Below you'll find the lattice parameter a and shear modulus of 6 crystals with the Heusler structure. Everything was calculated in SIESTA at the LDA level.

```
crystal,a (Å),shear modulus (GPa)
Hf2CoPd,6.3341,35.89
Li2CdSn,6.4974,26.29
TiAlCu2,5.8977,68.19
Li2CdGe,6.2411,28.52
Li2CdSi,6.1733,26.48
Li2CdPb,6.6227,25.28
```

TiAlCu2 has the highest shear modulus here, 68.19 GPa. At the other end is Li2CdPb, with 25.28 GPa. Shear modulus and lattice parameter a mostly pull in opposite directions in this table. Hf2CoPd and Li2CdSi don't follow the trend. The shear modulus of Hf2CoPd is 35.89 GPa, that of Li2CdSi 26.48 GPa, yet Hf2CoPd has the larger lattice parameter a: 6.3341 Å against 6.1733 Å. In the series Li2CdSi 26.48 GPa, Li2CdGe 28.52 GPa, Li2CdSn 26.29 GPa, Li2CdPb 25.28 GPa, only one element changes down its group, but shear modulus goes up and down.